Crystals of space group I-4 that contain oxygen: mean nearest-neighbour distance, linear thermal expansion coefficient at 300 K and Grüneisen parameter

Below are 6 crystals of space group I-4 that contain oxygen with their mean nearest-neighbour distance, linear thermal expansion coefficient at 300 K and Grüneisen parameter, calculated with PBEsol using VASP.

```
crystal    mean nearest-neighbour distance (Å)  linear thermal expansion at 300 K (×10⁻⁶/K)  Grüneisen parameter at 300 K
Ba2WMoO8                                  1.94                                        12.20                         1.168
SrW2PbO8                                  1.93                                        12.68                         1.251
WMoPb2O8                                  1.92                                        14.95                         1.495
ZrHfGe2O8                                 1.84                                         4.40                         1.031
AlPO4                                     1.57                                        14.84                         0.493
BAsO4                                     1.51                                         6.33                         0.442
```

There is a clear tendency here. Where the mean nearest-neighbour distance is larger, the Grüneisen parameter is usually larger too. Ba2WMoO8 and WMoPb2O8 run the other way. The mean nearest-neighbour distance of Ba2WMoO8, at 1.94 Å, is larger than the 1.92 Å of WMoPb2O8, yet the Grüneisen parameter of Ba2WMoO8 is smaller, at 1.168 against 1.495. The mean nearest-neighbour distance is largest for Ba2WMoO8 (1.94 Å) and smallest for BAsO4 (1.51 Å).